Crystals of space group Amm2 that contain fluorine: calculated band gap and formation energy

Here we compare 9 crystals of space group Amm2 that contain fluorine in terms of their band gap and formation energy. The values were computed with PBEsol, using VASP. The mean atomic mass is included for reference. It comes from the formula, not from the calculations.

| crystal | band gap (eV) | formation energy (eV/atom) | mean atomic mass (u) |
|---|---|---|---|
| Cs3VCr2F12 | 0.0 | -2.8052 | 43 |
| Cs3Ti2CrF12 | 0.0 | -3.0757 | 43 |
| SbSe2F | 0.0 | -0.4654 | 75 |
| VTlF8 | 1.6 | -2.3069 | 41 |
| TaTlF8 | 1.6 | -2.5868 | 54 |
| NbTlF8 | 1.7 | -2.5359 | 45 |
| Sr3ZnHF7 | 2.8 | -3.0826 | 39 |
| BaPb3HF7 | 3.4 | -2.3504 | 74 |
| Mg3CdF8 | 4.8 | -3.1846 | 28 |

Crystals with a higher mean atomic mass mostly show a higher formation energy too, even if a few do not follow this pattern. One exception is TaTlF8: its mean atomic mass of 54 u is higher than that of VTlF8 (41 u), but its formation energy, -2.5868 eV/atom, is lower than the -2.3069 eV/atom of VTlF8.